This table summarises the mean nearest-neighbour distance, band gap, surface energy and ionisation energy of 12 films that contain silicon. Each value comes from a PBE calculation run in the unnamed code.

```
crystal            crystal structure    film  mean nearest-neighbour distance (Å)  band gap (eV)  surface energy (J/m²)  ionisation energy (eV)
SiGeN2O(010)                      Cm   6.0 Å                                1.691           1.78                  1.746                    6.54
SiGeSnN4(010)                 P2_1/m   7.9 Å                                1.789           0.20                  1.682                    5.69
SiSnC2(11-20)                 P6_3mc   8.4 Å                                1.921           0.38                  1.643                    4.68
LiSiNO(100)                   Pca2_1   7.9 Å                                1.696           3.50                  1.506                    5.99
Si2GeC(110)                   Pmn2_1  12.7 Å                                2.012           0.23                  1.449                    4.64
ZnSiN2(11-20)                   P3m1   4.6 Å                                1.761           1.13                  1.231                    5.57
Si3PbC4(11-20)                  P3m1   6.5 Å                                1.813           0.36                  0.963                    4.36
SiGe2Pb(100)                  Pmn2_1   8.4 Å                                2.512           0.20                  0.652                    4.60
Si2GeSnC2(11-20)                P3m1   3.5 Å                                1.932           0.59                  0.623                    4.64
Si3Ge4Sn2C(010)                   Cm   3.9 Å                                2.228           0.66                  0.543                    4.90
Si4Ge2SnC3(11-20)                R3m   3.5 Å                                1.984           0.60                  0.542                    4.63
TiSiO4(100)                     Cmmm  12.6 Å                                1.786           1.39                  0.535                    7.56
```

The ionisation energy and the mean nearest-neighbour distance broadly move in opposite directions: crystals with a higher ionisation energy mostly show a smaller mean nearest-neighbour distance. The tendency does not hold for Si3Ge4Sn2C(010) and Si3PbC4(11-20). The ionisation energy is 4.90 eV for Si3Ge4Sn2C(010) and 4.36 eV for Si3PbC4(11-20), while the mean nearest-neighbour distance is 2.228 Å and 1.813 Å respectively, so the mean nearest-neighbour distance of Si3Ge4Sn2C(010) is larger. TiSiO4(100) tops the table for ionisation energy with 7.56 eV, while Si3PbC4(11-20) comes last with 4.36 eV. Averaged over the 3 crystals that contain oxygen, the ionisation energy is 6.70 eV. The remaining crystals average 4.86 eV.